Crystals that contain iron: density and volume per atom

Calculations with PET-OMAD-S in UPET 0.3.1 gave the density and volume per atom shown here. The set covers 18 crystals that contain iron.

| crystal | structure | density (g/cm³) | volume per atom (Å³) |
|---|---|---|---|
| FeB4 | Pnnm | 4.7 | 7.0 |
| FeCo | WC type | 9.7 | 9.8 |
| MnFeNi | P3m1 | 9.2 | 10.2 |
| V2CrFe | Heusler | 7.5 | 11.6 |
| FeRu | WC type | 11.1 | 11.7 |
| FeSi2 | fluorite | 4.9 | 12.7 |
| Fe2SeS | P-6m2 | 7.3 | 12.7 |
| Ti4Fe3Re | Im-3m | 8.7 | 13.1 |
| Al3Fe | Cu3Au type | 4.3 | 13.3 |
| Zn13Fe | C2/m | 7.8 | 13.7 |
| TaNbIn2Fe4 | R-3m | 10.9 | 13.8 |
| FeAsS | P2_1/c | 6.5 | 13.9 |
| FeNi4CuS8 | F-43m | 5.0 | 14.4 |
| FePdAs2Se2 | P2_1 | 7.8 | 16.7 |
| FeSbAs | Pmn2_1 | 8.2 | 17.0 |
| SrFe2As2 | I4/mmm | 6.7 | 17.4 |
| FeTeSe | Pmn2_1 | 8.0 | 18.2 |
| La2TiFeS6 | Fm-3m | 5.0 | 18.9 |

In this set, the volume per atom does not follow the density. Density depends on mass and volume per atom only. It equals the mean atomic mass over the volume per atom. In u and Å³, a factor of 1.6605 gives g/cm³. The volume per atom is largest for La2TiFeS6 and smallest for FeB4. The two values are 18.9 Å³ and 7.0 Å³.